Each row of the table is one of 10 crystals that contain tellurium. The columns give mean nearest-neighbour distance and bulk modulus, calculated with r2SCAN+rVV10 and the program VASP.

| crystal | mean nearest-neighbour distance (Å) | bulk modulus (GPa) |
|---|---|---|
| EuTe (rock salt) | 3.2470 | 39 |
| HgCdTe2 (P4/mmm) | 3.0269 | 57 |
| HgTe (wurtzite) | 2.8317 | 42 |
| CdTe (wurtzite) | 2.8249 | 42 |
| VTe2 (Pa-3) | 2.8117 | 62 |
| W3MoTe8 (P-6m2) | 2.7258 | 40 |
| InGeTe3 (P-31m) | 2.6318 | 27 |
| MoTeSe (R3m) | 2.6018 | 45 |
| WMoTe2S2 (P-6m2) | 2.5745 | 50 |
| InSiTe3 (P-31m) | 2.5720 | 27 |

Sorting by the mean nearest-neighbour distance does not put the bulk modulus in any clear order. The two quantities appear unrelated here. Take CdTe (mean nearest-neighbour distance 2.8249 Å) and VTe2 (mean nearest-neighbour distance 2.8117 Å). These values are close. The bulk moduli, 42 GPa and 62 GPa, are not.